Below are 8 point defects in crystals that contain oxygen. For each one, the table shows the maximum atomic spin moment and maximum gap near the Fermi level that come out of our HSE06 calculations in VASP 6.6.1.

```
crystal    crystal structure                      defect  max. spin moment of an atom (μB)  max. gap near the Fermi level (eV)
TaInO4                  P2/c  Zn-doped, cell of 24 atoms                             0.182                               4.805
SiO2                   I-42d                    12.5% Bi                             0.166                               3.976
La2MgHfO6             P2_1/c                     8.33% N                             0.541                               2.887
ZrO2                  Pca2_1  Ag-doped, cell of 24 atoms                             0.444                               2.824
TiO2                I4_1/amd  Bi-doped, cell of 30 atoms                             0.224                               1.865
ZnSiO3                   R3m                     16.7% N                             0.580                               1.638
SrRuTeO6                P312   F-doped, cell of 27 atoms                             1.471                               1.415
Ta2O5                   Pmmn                      25% Mn                             2.817                               1.084
```

The table shows a clear tendency. Crystals whose maximum atomic spin moment is larger mostly have a maximum gap near the Fermi level that is smaller. One exception shows up with La2MgHfO6 with 8.33% N and Bi-doped TiO2: La2MgHfO6 with 8.33% N has the larger maximum atomic spin moment (0.541 μB against 0.224 μB), and still its maximum gap near the Fermi level is larger, 2.887 eV against 1.865 eV. The maximum atomic spin moment runs from 0.166 μB for SiO2 with 12.5% Bi up to 2.817 μB for Ta2O5 with 25% Mn.